**Calculated change in volume per atom, distance to the site's neighbours and density of states near the Fermi level of arsenic-doped crystals that contain titanium**

This table gives calculated values of the change in volume per atom, distance to the site's neighbours and density of states near the Fermi level for 13 arsenic-doped crystals that contain titanium, with every calculation done in the unnamed code at the r2SCAN level.

| crystal | crystal structure | defect | change in volume (%) | mean distance to neighbours (Å) | DOS within 0.4 eV of the Fermi level (states/eV per atom) |
|---|---|---|---|---|---|
| Ti3CN2 | C2/m | As-doped, cell of 36 atoms | 4.250 | 2.358 | 0.35 |
| Ti3C2F | P-4m2 | As-doped, cell of 24 atoms | 3.904 | 2.464 | 0.61 |
| ZrTiSi4 | Amm2 | As-doped, cell of 30 atoms | 0.792 | 2.788 | 0.29 |
| Ti3WSi2Ge2 | Pm | As-doped, cell of 32 atoms | 0.644 | 2.849 | 0.55 |
| ZrTi2NbSi8 | Cm | As-doped, cell of 48 atoms | 0.637 | 2.565 | 0.35 |
| ZrTi3Si8 | Amm2 | As-doped, cell of 36 atoms | 0.592 | 2.655 | 0.30 |
| TiSi2 | Fddd | As-doped, cell of 36 atoms | 0.489 | 2.697 | 0.33 |
| HfTiSi2 | Pmn2_1 | As-doped, cell of 32 atoms | 0.388 | 2.663 | 0.33 |
| ZrTi3Si4 | Cmc2_1 | As-doped, cell of 32 atoms | 0.364 | 2.631 | 0.37 |
| Ti6SiGe2 | P-62m | As-doped, cell of 54 atoms | 0.081 | 2.590 | 0.61 |
| Ti2Si3Ge | P2 | As-doped, cell of 36 atoms | -0.070 | 2.713 | 0.32 |
| Ti | hcp | As-doped, cell of 36 atoms | -0.882 | 2.855 | 1.12 |
| ZrTiSn2 | Pmn2_1 | As-doped, cell of 32 atoms | -0.978 | 2.912 | 0.52 |

- The density of states near the Fermi level does not follow the change in volume per atom in any obvious pattern across this set of crystals.
- A mean density of states near the Fermi level of 0.38 states/eV per atom is found for the 9 crystals that contain silicon, against 0.65 states/eV per atom for all the others.
- Of all the crystals in the table, As-doped Ti has the highest density of states near the Fermi level at 1.12 states/eV per atom, while As-doped ZrTiSi4 has the lowest density of states near the Fermi level at 0.29 states/eV per atom.